The density, volume per atom and formation energy of crystals of space group P3m1 as calculated

Calculations with r2SCAN in GPAW supply the density, volume per atom and formation energy of 16 crystals of space group P3m1, and the table collects the results.

| crystal | density (g/cm³) | volume per atom (Å³) | formation energy (eV/atom) |
|---|---|---|---|
| Al3SbP2 | 3.147 | 23.273 | -0.5167 |
| Al3SbAs2 | 3.903 | 25.002 | -0.4775 |
| Si7Sn9 | 4.684 | 28.030 | 0.1921 |
| AlBSb2 | 4.963 | 23.530 | 0.2245 |
| AlIn2Sb3 | 5.208 | 33.045 | -0.2456 |
| Ge5C3 | 5.301 | 15.630 | 1.1105 |
| NaCu4Se3S | 5.338 | 18.879 | -0.3915 |
| Ga3SbAs2 | 5.362 | 24.813 | -0.3526 |
| MgPbAs2 | 5.431 | 29.151 | -0.2452 |
| Cd3HgTe2S2 | 5.909 | 30.107 | -0.5378 |
| BaGa4Sn | 6.084 | 24.332 | -0.2684 |
| HgCdSe2 | 6.675 | 29.290 | -0.5142 |
| Al3NiPt | 7.484 | 14.853 | -0.8394 |
| CoNi3SiGe | 8.441 | 11.007 | -0.2685 |
| Ru2SiGe | 9.628 | 13.058 | -0.4092 |
| Ni2Ir5Si2Ge2 | 13.843 | 13.958 | -0.2293 |

No clear trend emerges when the formation energy is set against the density for the crystals listed here. Ge5C3 and Ga3SbAs2 have nearly the same density, 5.301 g/cm³ and 5.362 g/cm³, yet their formation energy differs clearly, at 1.1105 eV/atom and -0.3526 eV/atom respectively. Ge5C3 stands out with a formation energy of 1.1105 eV/atom, the highest in the table, while the formation energy of Al3NiPt, at -0.8394 eV/atom, is the lowest.